**Calculated band gaps for crystals of space group Cm that contain nitrogen**

Using GPAW at the PBE level, we computed the band gaps of 9 crystals of space group Cm that contain nitrogen. The table collects these results. We did not relax the structures again, since they had already been relaxed with PBEsol. Mind that the mean atomic mass was not calculated in the same sense as the other columns: it is fixed by the chemical formula.

| crystal | band gap (eV) | mean atomic mass (u) |
|---|---|---|
| ZrHf2TiN4 | 0.000 | 69 |
| Sc3AlGa2N6 | 2.785 | 32 |
| YSc3AlN5 | 0.256 | 32 |
| ZnGe2SnN4 | 0.217 | 48 |
| Ga2In2AsN3 | 0.000 | 61 |
| Y3ScGa2N6 | 1.823 | 45 |
| Hf2N2O | 1.859 | 80 |
| ZrHfN2O | 1.796 | 63 |
| YSc3GaN5 | 0.490 | 36 |

For these crystals, the mean atomic mass and the band gap appear to vary independently of each other.

These results do not establish that each crystal can be made. Some of the structures here exist only on paper.